This table holds volume per atom and density of states near the Fermi level for 9 crystals of space group Pmmn. The values come from PBEsol calculations in VASP.

```
crystal	volume per atom (Å³)	DOS within 0.2 eV of the Fermi level (states/eV per atom)
GaPt2Bi	19.5	0.403
AlAg	16.1	0.225
TiTa	17.3	1.088
Nb2CN	10.8	0.415
TiNb	17.2	1.130
CuPt	13.4	0.798
Cu3Ag	12.7	0.328
NiCu2Sn	13.3	0.422
TiV	14.7	1.370
```

Knowing the volume per atom of a crystal in this table says little about its density of states near the Fermi level. The 3 crystals that contain titanium have a mean density of states near the Fermi level of 1.196 states/eV per atom, the others one of 0.432 states/eV per atom.